Crystals with the wurtzite structure: refractive index, lattice parameter c, longitudinal speed of sound and birefringence

Listed: 12 crystals with the wurtzite structure, with their refractive index, lattice parameter c, longitudinal speed of sound and birefringence from PBE calculations in VASP.

| crystal | long-wavelength refractive index | c (Å) | longitudinal speed of sound (km/s) | birefringence, extraordinary less ordinary index |
|---|---|---|---|---|
| LiCl | 1.568 | 6.2886 | 4.66 | 0.010 |
| ZnS | 2.418 | 6.3075 | 5.30 | 0.024 |
| MgS | 2.004 | 6.4864 | 6.35 | 0.025 |
| MgSe | 2.153 | 6.8622 | 4.57 | 0.025 |
| MgTe | 2.341 | 7.4988 | 3.70 | 0.026 |
| MgO | 1.727 | 5.1121 | 8.05 | 0.029 |
| BN | 2.150 | 4.2253 | 16.01 | 0.037 |
| AlN | 2.131 | 5.0166 | 10.55 | 0.051 |
| AlP | 2.864 | 6.3794 | 7.89 | 0.061 |
| SiC | 2.660 | 5.0740 | 12.05 | 0.069 |
| BP | 3.022 | 5.3029 | 11.34 | 0.086 |
| BAs | 3.112 | 5.6085 | 7.68 | 0.102 |

Lattice parameter c and longitudinal speed of sound mostly run opposite: a larger lattice parameter c usually means a lower longitudinal speed of sound. MgS and LiCl go against this. MgS has the larger lattice parameter c (6.4864 Å against 6.2886 Å), yet its longitudinal speed of sound is higher: 6.35 km/s against 4.66 km/s. Of the crystals, 3 contain boron. Their mean lattice parameter c is 5.0456 Å, against 6.1140 Å for the others.